Maximum gap near the Fermi level and maximum atomic spin moment across a set of point defects in crystals that contain sulfur

Calculated values of maximum gap near the Fermi level and maximum atomic spin moment for 7 point defects in crystals that contain sulfur are collected in the table. The calculations used r2SCAN in VASP 6.6.1. All structures come from an earlier relaxation with r2SCAN+D3(BJ), a different method.

| crystal | crystal structure | defect | max. gap near the Fermi level (eV) | max. spin moment of an atom (μB) |
|---|---|---|---|---|
| NbGaSe2S2 | Pm | Ga vacancy, cell of 23 atoms | 0.29 | 0.21 |
| HfSnS4 | P3m1 | P-doped, cell of 24 atoms | 0.72 | 0.26 |
| SiS2 | CdI2 type | Nb-doped, cell of 27 atoms | 0.89 | 0.67 |
| Sn2SeS3 | P3m1 | As-doped, cell of 36 atoms | 0.29 | 0.30 |
| Ga2SeS | R3m | Se-on-Ga antisite (next to 1 Ga and 3 Se), cell of 28 atoms | 0.56 | 0.59 |
| TiSnSe2S2 | P3m1 | Se vacancy (next to 3 Ti), cell of 23 atoms | 0.34 | 0.61 |
| Ga3InS4 | P3m1 | Br-doped, cell of 32 atoms | 0.94 | 0.07 |

For the 4 crystals that contain selenium, the mean maximum gap near the Fermi level comes to 0.37 eV. The other crystals give a mean of 0.85 eV. Comparing the maximum atomic spin moment with the maximum gap near the Fermi level row by row gives no clear pattern.